Gap between filled and empty levels and maximum atomic spin moment for a set of aluminium-doped crystals

Below are the gap between filled and empty levels and maximum atomic spin moment of 8 aluminium-doped crystals. All values come from calculations with HSE06 in the unnamed plane-wave code. Before these calculations, the structures had been relaxed with r2SCAN.

```
crystal,crystal structure,defect,gap between filled and empty levels (eV),max. spin moment of an atom (μB)
Si3GeO8,C2,"Al-doped, cell of 48 atoms",0.623,0.22
BaGeB2O6,R-3,"Al-doped, cell of 70 atoms",0.483,0.09
ZrHfTi2O8,Cm,"Al-doped, cell of 36 atoms",0.457,0.28
Mg2HfGeO6,R3,"Al-doped, cell of 40 atoms",0.319,0.17
PbO2,Pa-3,"Al-doped, cell of 48 atoms",0.150,0.51
CuPN2,I-42d,"Al-doped, cell of 32 atoms",0.000,0.21
ZnSnO3,R3c,"Al-doped, cell of 40 atoms",0.000,0.13
Ta2NiO6,P4_2/mnm,"Al-doped, cell of 36 atoms",0.000,1.74
```

No clear connection between the gap between filled and empty levels and the maximum atomic spin moment can be read from this table. With 1.74 μB, the maximum atomic spin moment of Al-doped Ta2NiO6 is the largest in the table. The maximum atomic spin moment of Al-doped BaGeB2O6, 0.09 μB, is the smallest.